Calculated effective electron mass and mean nearest-neighbour distance of crystals that contain oxygen

The table below lists the effective electron mass and mean nearest-neighbour distance of 13 crystals that contain oxygen, all calculated with revPBE in the unnamed code.

```
crystal,structure,electron mass (mₑ),mean nearest-neighbour distance (Å)
BaBe3O4,P-62c,0.492,1.75
SiO2,C222_1,0.558,1.63
Zr2Pb3O7,I4/mmm,0.429,2.23
Li3Al2GaO6,C2/m,0.490,2.00
Li3AlGa2O6,C2/m,0.430,2.02
TaAlPb2O6,Fm-3m,0.282,2.14
Zr3HfO8,P-4m2,0.917,2.08
Sr2ZrHfO6,I4/m,0.682,2.21
BaHf2PbO6,P4/mmm,0.675,2.28
BaTaAlPbO6,F-43m,0.454,2.16
ScAlO3,cubic perovskite,0.653,1.99
Ba4Zr2SnPbO12,I4/mmm,0.248,2.29
BaZr2PbO6,P4/mmm,0.730,2.29
```

The effective electron mass is largest for Zr3HfO8, at 0.917 mₑ, and smallest for Ba4Zr2SnPbO12, at 0.248 mₑ. A plot of the mean nearest-neighbour distance against the effective electron mass would show the points scattered without a clear trend. Averaged over the 3 crystals that contain hafnium, the effective electron mass comes to 0.758 mₑ, compared with 0.477 mₑ for the rest of the table.